### On the density of states near the Fermi level, distance to the site's neighbours and change in volume per atom of point defects in crystals that contain platinum

In this table you will find 17 point defects in crystals that contain platinum. I computed their density of states near the Fermi level, distance to the site's neighbours and change in volume per atom with HSE06, running the unnamed code.

```
crystal   crystal structure                      defect  DOS within 0.4 eV of the Fermi level (states/eV per atom)  mean distance to neighbours (Å)  change in volume (%)
Al2Pt          antifluorite                    6.25% Zn                                                      0.311                            2.620                 0.244
TiPt8                I4/mmm                    12.5% Au                                                      0.602                            2.814                 1.847
AlPt                  P2_13  Au-doped, cell of 64 atoms                                                      0.126                            2.670                 0.276
Ag3Pt            Cu3Au type  Pd-doped, cell of 32 atoms                                                      0.230                            2.881                 0.051
ScInPdPt              F-43m  Ge-doped, cell of 32 atoms                                                      0.374                            2.740                -0.999
PtSn2              fluorite  Ni-doped, cell of 24 atoms                                                      0.299                            2.727                -1.286
MnPt3            Cu3Au type  Sb-doped, cell of 32 atoms                                                      0.435                            2.810                 1.244
MgPd2Pt5             I4/mmm  In-doped, cell of 32 atoms                                                      0.603                            2.811                 0.949
AlPt3                I4/mcm  Si-doped, cell of 32 atoms                                                      0.382                            2.738                -0.002
AlPt2                  Pnma                    12.5% Pd                                                      0.275                            2.792                -0.204
VPt3                 I4/mmm  Pd-doped, cell of 32 atoms                                                      0.583                            2.764                -0.242
TiPt3            Cu3Au type  Mo-doped, cell of 32 atoms                                                      0.295                            2.786                 0.373
MgPt5P               P4/mmm  Pb-doped, cell of 28 atoms                                                      0.213                            2.862                 1.734
AlCuPt2              P4/mmm                      25% Si                                                      0.176                            2.688                -0.413
Cu3Pt            Cu3Au type  Ni-doped, cell of 32 atoms                                                      0.293                            2.575                -1.099
GaPt5P               P4/mmm  Cd-doped, cell of 28 atoms                                                      0.158                            2.839                 1.026
InPt7                 Fm-3m  Pb-doped, cell of 32 atoms                                                      0.794                            2.842                 0.740
```

Where the change in volume per atom is larger, the distance to the site's neighbours is mostly larger as well. Not every pair fits. For Sb-doped MnPt3 and Pd-doped Ag3Pt the change in volume per atom is 1.244 % and 0.051 %, the distance to the site's neighbours 2.810 Å and 2.881 Å, so Sb-doped MnPt3 has the smaller distance to the site's neighbours in spite of its larger change in volume per atom. The 5 crystals that contain aluminium have a mean distance to the site's neighbours of 2.702 Å, the others one of 2.788 Å.